**Values of mean nearest-neighbour distance and surface energy calculated for films with (101) faces**

Calculations with PET-OMat-S, carried out in UPET 0.3.1, provided the mean nearest-neighbour distance and surface energy of the 14 films with (101) faces given in the table.

\begin{tabular}{lrrrr}
\hline
crystal & crystal structure & film & mean nearest-neighbour distance (Å) & surface energy (J/m²) \\
\hline
YB2C2(101) & P4/mbm & 7.3 Å & 1.6924 & 1.830 \\
Cu2SiO4(101) & I-42m & 3.9 Å & 1.7032 & 0.469 \\
CoNiSi4(101) & P4/mmm & 9.3 Å & 2.3023 & 1.306 \\
NiRuSi4(101) & P4/mmm & 12.8 Å & 2.3261 & 1.033 \\
CaCo2As2(101) & I4/mmm & 7.4 Å & 2.3979 & 0.863 \\
Al5Co4Ru(101) & P4/mmm & 11.2 Å & 2.4503 & 2.601 \\
CaFe2As2(101) & I4/mmm & 7.3 Å & 2.4539 & 1.039 \\
SrNi2Ge2(101) & I4/mmm & 11.5 Å & 2.4794 & 0.918 \\
Ta2Si(101) & I4/mcm & 5.9 Å & 2.5672 & 2.523 \\
RhPb2(101) & I4/mcm & 6.6 Å & 2.7812 & 0.552 \\
TaSn2(101) & I4/mcm & 8.6 Å & 2.8184 & 0.990 \\
Th2Cu(101) & I4/mcm & 11.1 Å & 2.9137 & 1.055 \\
Zr2Zn(101) & I4/mmm & 15.8 Å & 2.9250 & 1.658 \\
Cs2SnI4Br2(101) & I4/mmm & 13.6 Å & 3.0324 & 0.025 \\
\hline
\end{tabular}

For the crystals in the table, the mean nearest-neighbour distance gives no clear indication of the surface energy. The highest surface energy in the table is found for Al5Co4Ru(101), at 2.601 J/m², and the lowest for Cs2SnI4Br2(101), at 0.025 J/m².